For 14 crystals of two elements, we calculated bulk modulus, volume per atom and minimum optical phonon frequency with LDA as implemented in VASP 6.6.1, and the results are collected below.

```
crystal,structure,bulk modulus (GPa),volume per atom (Å³),min. optical phonon at Γ (cm⁻¹)
NiMo3,Pm-3n,286.6,13.8,110
CoRh,Pmmn,270.3,11.8,145
NbP,I4_1md,209.1,15.4,188
AlCu3,Fm-3m,164.2,11.6,164
LuH2,fluorite,104.6,9.9,1024
YAg2,cubic Laves,99.0,19.8,57
ZnHg,P4/mmm,77.0,18.0,65
AlAs,wurtzite,75.4,22.5,68
MgS,wurtzite,61.9,21.9,84
HgTe,wurtzite,46.6,33.6,17
Li3Au,Fm-3m,42.9,14.2,188
AlH3,R-3c,42.2,7.8,286
MgTe,wurtzite,38.8,32.5,36
Li3Ag,Fm-3m,32.6,15.1,186
```

For the minimum optical phonon frequency, the extremes are LuH2 (1024 cm⁻¹) and HgTe (17 cm⁻¹). On the whole, a crystal with a larger volume per atom usually has a lower minimum optical phonon frequency. The tendency does not hold for NbP compared with CoRh. Although the volume per atom of NbP is larger, at 15.4 Å³ against 11.8 Å³, its minimum optical phonon frequency of 188 cm⁻¹ is higher than the 145 cm⁻¹ of CoRh.

The volumes here come from LDA, which usually makes them slightly smaller than measured and the densities slightly too high.